The table lists the formation energy and elastic constant C12 of 10 crystals that contain iodine, all calculated with PET-MAD-S 1.6 in UPET.

```
crystal                    formation energy (eV/atom)  C12 (GPa)
Cs2NaI3 (P-3m1)                                 −1.77          8
RbPbI3 (cubic perovskite)                       −1.24          6
NaCuICl (P4/mmm)                                −1.02         38
Cs2SnI6 (Fm-3m)                                 −1.24          9
Cs2AuSbI6 (P4/mmm)                              −1.01         13
KCaI3 (P4/mbm)                                  −1.92         16
TlI (rock salt)                                 −0.89          4
CuAg3I4 (P-43m)                                 −0.39         29
RbIBr2 (P4/mmm)                                 −0.99          7
Hg2AsI (R-3m)                                   −0.02         40
```

The formation energies did not follow the elastic constants C12 in any clear way.